Copper-doped crystals: density of states near the Fermi level, distance to the site's neighbours and substitution energy

In this section we turn to 6 copper-doped crystals, whose density of states near the Fermi level, distance to the site's neighbours and substitution energy were calculated with PBEsol using the unnamed plane-wave code and are set out in the table below.

\begin{tabular}{lrrrrr}
\hline
crystal & crystal structure & defect & DOS within 0.4 eV of the Fermi level (states/eV per atom) & mean distance to neighbours (Å) & substitution energy (eV) \\
\hline
Pt3Rh & P4/mmm & Cu-doped, +2.4\% biaxial strain in the (001) plane, cell of 32 atoms & 1.543 & 2.73 & -0.1 \\
Au5Sn & R32 & Cu-doped, cell of 24 atoms & 0.289 & 2.88 & 0.1 \\
In3Ni2 & P-3m1 & Cu-doped, cell of 30 atoms & 0.332 & 2.76 & 0.4 \\
Ni3Si & Cu3Au type & Cu-doped, cell of 32 atoms & 0.531 & 2.46 & 0.4 \\
FeCo3B4 & Pm & Cu-doped, cell of 32 atoms & 0.567 & 2.17 & 1.1 \\
NbN & NiAs type & Cu-doped, cell of 36 atoms & 0.264 & 2.26 & 3.6 \\
\hline
\end{tabular}

The distance to the site's neighbours and the substitution energy tend to run in opposite directions: where the distance to the site's neighbours is larger, the substitution energy is mostly lower. The tendency does not hold everywhere. Compared with Cu-doped Pt3Rh, Cu-doped Au5Sn has the larger distance to the site's neighbours (2.88 Å against 2.73 Å) but a substitution energy that is higher, 0.1 eV against -0.1 eV. The substitution energies range from -0.1 eV for Cu-doped Pt3Rh up to 3.6 eV for Cu-doped NbN. Throughout, the defects carry no charge, and their energies are referred to the pure elements as the source and sink of atoms.